Crystals of space group P-43m and their transverse speed of sound, density and estimated Vickers hardness

We have now calculated the transverse speed of sound, density and estimated Vickers hardness for 9 crystals of space group P-43m, using PBEsol in the unnamed code, and the results are collected in the table.

| crystal | transverse speed of sound (km/s) | density (g/cm³) | estimated Vickers hardness (GPa) |
|---|---|---|---|
| SiGe4Sn3 | 2.6 | 5.27 | 5.3 |
| Al4As3P | 3.5 | 3.40 | 6.2 |
| SnC7 | 6.2 | 5.29 | 30.9 |
| Ge3C5 | 5.7 | 5.71 | 27.6 |
| Si3Ge4Sn | 3.3 | 4.47 | 7.2 |
| Si3Sn5 | 2.5 | 4.89 | 4.8 |
| SiGe7 | 3.2 | 4.97 | 7.7 |
| Ge3Sn5 | 2.2 | 5.58 | 4.1 |
| Si5Ge3 | 4.0 | 3.55 | 8.8 |

The density is highest for Ge3C5 and lowest for Al4As3P, with values of 5.71 g/cm³ and 3.40 g/cm³. The density and the estimated Vickers hardness don't seem to be connected in any clear way here. With a density of 5.27 g/cm³ for SiGe4Sn3 and 5.29 g/cm³ for SnC7, the two are close, yet the estimated Vickers hardness is 5.3 GPa for SiGe4Sn3 and 30.9 GPa for SnC7.